Table of Debye temperature, minimum optical phonon frequency and shear modulus: crystals that contain cobalt

Below are Debye temperature, minimum optical phonon frequency and shear modulus of 19 crystals that contain cobalt, all computed with MACE-MPA-0 in MACE.

```
crystal      structure  elastic Debye temperature (K)  min. optical phonon at Γ (cm⁻¹)  shear modulus (GPa)
YTi2CoH6          Amm2                         498.75                             93.1                 45.3
CoNiIrSi6         Imm2                         373.73                             93.5                 45.4
Al2Co        CdI2 type                         450.44                            157.0                 48.0
Co2NiIrSi8        C2/m                         413.88                             80.4                 52.2
In2Fe4Co          R-3m                         340.80                             95.8                 52.2
Fe2Co5            C2/m                         373.60                            126.4                 53.5
CoNi4Si10         R-3m                         483.00                             58.3                 55.8
HfCoO3             R3c                         423.86                             89.4                 67.1
CoNiPd2           Pmm2                         363.55                            111.4                 68.4
Co7PtSiGe7          Cm                         394.06                             59.4                 69.9
CoCu2Pt           P4mm                         344.27                            100.1                 72.3
Zr3CoPd2Ge3       Amm2                         384.47                             88.8                 73.8
TaCo2Mo           Cmmm                         356.15                             47.3                 77.7
TiCo6SiGe5        P6mm                         483.26                            −82.4                 91.2
Co2PdPt           C2/m                         374.77                             97.5                 92.8
V2Ga2Fe3Co         R3m                         490.99                            138.0                 92.8
FeCoNi2           Pmma                         487.75                            129.2                 92.8
Fe2CoNi3Pt2       Pmmm                         410.11                             97.5                100.2
ZrCo6Si6        P6/mmm                         583.98                            −46.0                106.0
```

In this table, Debye temperature and minimum optical phonon frequency show no clear relation. The 6 entries that contain silicon average 27.2 cm⁻¹ in minimum optical phonon frequency, against 105.5 cm⁻¹ for all other entries. The minimum optical phonon frequency is highest for Al2Co, at 157.0 cm⁻¹, and lowest for TiCo6SiGe5, at −82.4 cm⁻¹.

Negative frequencies in the table denote imaginary modes, so the structure is not stable in this form.